Crystals of space group P3m1 that contain tellurium: minimum direct gap, elastic constant C11, shear modulus and minimum optical phonon frequency

This table gives minimum direct gap, elastic constant C11, shear modulus and minimum optical phonon frequency for 14 crystals of space group P3m1 that contain tellurium. They were computed in the unnamed plane-wave code at the r2SCAN level.

| crystal | minimum direct gap (eV) | C11 (GPa) | shear modulus (GPa) | min. optical phonon at Γ (cm⁻¹) |
|---|---|---|---|---|
| ZnBeTeSe | 1.84 | 111 | 35 | 63 |
| Cd3TeSeS | 0.34 | 70 | 15 | 20 |
| Cd4TeSe3 | 0.56 | 68 | 14 | 25 |
| Mg2Cd2TeSe3 | 1.50 | 68 | 15 | 29 |
| Mg3TeS2 | 1.94 | 80 | 18 | 49 |
| Zn3TeSeS | 0.78 | 102 | 29 | 32 |
| Zn3CdTe3Se | 0.70 | 76 | 21 | 29 |
| MgZnHgTe3 | 0.76 | 67 | 16 | 25 |
| MgHgTeSe | 0.72 | 66 | 14 | 33 |
| MgZn2Te3 | 1.88 | 76 | 20 | 37 |
| Mg6TeSe5 | 2.26 | 71 | 16 | 29 |
| Zn3TeS2 | 0.77 | 113 | 31 | 47 |
| ZnCdHgTe3 | 0.49 | 67 | 16 | 23 |
| Mg3TeSeS | 2.02 | 71 | 17 | 27 |

- Where the elastic constant C11 is higher, the shear modulus is mostly higher too.
- Compare Cd3TeSeS and MgZnHgTe3: the elastic constant C11 is 70 GPa for Cd3TeSeS and 67 GPa for MgZnHgTe3, while the shear modulus is 15 GPa and 16 GPa. So the crystal with the higher elastic constant C11 here has the lower shear modulus.
- The highest elastic constant C11 in the table belongs to Zn3TeS2, at 113 GPa, and the lowest to MgHgTeSe, at 66 GPa.
- Splitting the table gives a mean elastic constant C11 of 87 GPa for the 7 crystals that contain zinc and 71 GPa for all others.

The calculations do not settle which of these crystals can actually be made. Some of them exist only on paper.